We begin with a table of 19 cadmium-doped crystals and their change in volume per atom and maximum atomic spin moment. The values come from calculations with PBEsol, carried out in VASP.

```
crystal    crystal structure                      defect  change in volume (%)  max. spin moment of an atom (μB)
ScAl4InN6                 Cm  Cd-doped, cell of 36 atoms                  2.52                             0.246
Al5CoW2               P4/mmm  Cd-doped, cell of 32 atoms                  1.22                             1.329
ScAl3N4                 P3m1  Cd-doped, cell of 32 atoms                  2.84                             0.195
NaGaSi2O6               C2/c  Cd-doped, cell of 40 atoms                  3.15                             0.140
AlCoAg                  P3m1  Cd-doped, cell of 27 atoms                  1.34                             1.085
Ba2CuClO2               R-3m  Cd-doped, cell of 24 atoms                  1.82                             0.151
YAl3O6                    R3  Cd-doped, cell of 40 atoms                 −0.02                             0.104
Al2SiO5                 Pnma  Cd-doped, cell of 32 atoms                  2.39                             0.173
Na2SO4                  Fddd  Cd-doped, cell of 28 atoms                  3.36                             0.363
Li2AlGaO4               C2/m  Cd-doped, cell of 32 atoms                  3.50                             0.116
In2O3                   Ia-3  Cd-doped, cell of 40 atoms                  0.48                             0.091
AlIn3O6                   R3  Cd-doped, cell of 40 atoms                  0.41                             0.096
AlGaO3                  C2/m  Cd-doped, cell of 30 atoms                  4.25                             0.113
Mn3O4               I4_1/amd  Cd-doped, cell of 28 atoms                  2.65                             4.055
ScGa2InO6                 R3  Cd-doped, cell of 40 atoms                  2.24                             0.098
Cu3AgI4                P-43m  Cd-doped, cell of 32 atoms                  1.97                             0.226
CaTaAlO5                C2/c  Cd-doped, cell of 32 atoms                  3.69                             0.201
AlAgO2              P6_3/mmc  Cd-doped, cell of 32 atoms                  4.16                             0.099
MnAl               CsCl type  Cd-doped, cell of 32 atoms                  1.86                             1.993
```

Of all the crystals listed, Cd-doped Mn3O4 has the largest maximum atomic spin moment, at 4.055 μB. The smallest maximum atomic spin moment belongs to Cd-doped In2O3, at 0.091 μB. Knowing the maximum atomic spin moment of a crystal here tells us little about its change in volume per atom. The maximum atomic spin moment is almost the same for Cd-doped ScGa2InO6 and Cd-doped AlAgO2, at 0.098 μB and 0.099 μB. Their changes in volume per atom, 2.24 % and 4.16 %, differ clearly.